The 7 crystals of space group P3m1 in the following table are characterised by their formation energy, mean nearest-neighbour distance and minimum direct gap, each value being the result of a calculation with LAK in VASP.

| crystal | formation energy (eV/atom) | mean nearest-neighbour distance (Å) | minimum direct gap (eV) |
|---|---|---|---|
| Si3Ge | 0.0352 | 2.381 | 1.523 |
| InB2PN2 | -0.1265 | 1.679 | 0.757 |
| AlB2PN2 | -0.6719 | 1.661 | 1.971 |
| ScBiO3 | -2.3926 | 2.247 | 2.065 |
| GaB2PN2 | -0.4285 | 1.662 | 1.697 |
| LaYIn2O6 | -2.7792 | 2.287 | 2.092 |
| SiGe5 | 0.0197 | 2.467 | 0.711 |

Among these crystals the formation energy is highest for Si3Ge, at 0.0352 eV/atom, and lowest for LaYIn2O6, at -2.7792 eV/atom. The formation energy broadly moves against the minimum direct gap, so that crystals whose minimum direct gap is larger tend to have a formation energy that is lower. A departure from this tendency is seen for Si3Ge and InB2PN2. Of the two, Si3Ge has the larger minimum direct gap, 1.523 eV compared with 0.757 eV, whereas its formation energy, 0.0352 eV/atom, is higher than the -0.1265 eV/atom of InB2PN2.